## Mean nearest-neighbour distance and entropy at 298 K for a set of crystals that contain aluminium

For 7 crystals that contain aluminium, the mean nearest-neighbour distance and entropy at 298 K given here were calculated with PBEsol, using VASP 6.6.1.

| crystal | structure | mean nearest-neighbour distance (Å) | entropy at 298 K (J/(K·mol of atoms)) |
|---|---|---|---|
| AlAg3 | Cu3Au type | 2.8405 | 39.48 |
| Al2Au | antifluorite | 2.5987 | 30.11 |
| AlCu3 | Cu3Au type | 2.5714 | 30.49 |
| Al3Ni | P-6m2 | 2.5409 | 26.75 |
| Al4SbAs3 | P-43m | 2.4990 | 29.22 |
| Al4SbAs2P | R3m | 2.4514 | 27.39 |
| Al4AsN3 | P-43m | 2.0108 | 15.85 |

- Of all entries, the mean nearest-neighbour distance is largest for AlAg3 and smallest for Al4AsN3, the values being 2.8405 Å and 2.0108 Å respectively.
- Taken as a whole, the data suggest that a higher entropy at 298 K is usually accompanied by a larger mean nearest-neighbour distance.
- AlCu3 and Al2Au illustrate that the relation is not strict: AlCu3 has the higher entropy at 298 K of the two (30.49 J/(K·mol of atoms) against 30.11 J/(K·mol of atoms)), yet the smaller mean nearest-neighbour distance (2.5714 Å against 2.5987 Å).